For 15 crystals of space group I-4m2 we calculated the volume per atom and density with SevenNet-0+D3(BJ) in SevenNet 0.13.0, and the results are gathered in the table below. Note on the columns: the mean atomic mass follows from the formula alone and does not depend on the calculations.

| crystal | mean atomic mass (u) | volume per atom (Å³) | density (g/cm³) |
|---|---|---|---|
| ZnHg2Te2Se | 133.46 | 30.956 | 7.16 |
| HfSiO4 | 45.10 | 11.482 | 6.52 |
| ZrHfO4 | 55.62 | 14.387 | 6.42 |
| ZrHfGe2O8 | 45.25 | 11.873 | 6.33 |
| HfTiO4 | 48.39 | 12.811 | 6.27 |
| HfSi2SnO8 | 40.11 | 10.894 | 6.11 |
| HfTiSiSnO8 | 41.76 | 11.468 | 6.05 |
| ZrHfTi2O8 | 41.12 | 12.374 | 5.52 |
| HfTiSi2O8 | 34.21 | 10.367 | 5.48 |
| Sc2AlInN4 | 35.97 | 10.995 | 5.43 |
| RbGa3 | 73.66 | 24.841 | 4.92 |
| ZrTiO4 | 33.85 | 13.156 | 4.27 |
| Sc2AsPO8 | 26.98 | 11.166 | 4.01 |
| Mg4CdSe5 | 60.45 | 26.478 | 3.79 |
| MgZn2S3 | 41.87 | 20.408 | 3.41 |

Sorting the table by mean atomic mass shows the volume per atom mostly rising with it, so crystals with a higher mean atomic mass usually have a larger volume per atom. HfTiSiSnO8 and ZrTiO4 break the pattern: HfTiSiSnO8 has the higher mean atomic mass of the two (41.76 u versus 33.85 u), and still its volume per atom (11.468 Å³) is smaller than that of ZrTiO4 (13.156 Å³). Taken as a group, the 10 crystals that contain oxygen have a mean volume per atom of 11.998 Å³, the others one of 22.736 Å³. ZnHg2Te2Se shows the largest volume per atom in this set, 30.956 Å³, and HfTiSi2O8 the smallest, 10.367 Å³. HfTiSiSnO8 and MgZn2S3 have nearly the same mean atomic mass, 41.76 u and 41.87 u, yet their volume per atom differs clearly, at 11.468 Å³ and 20.408 Å³.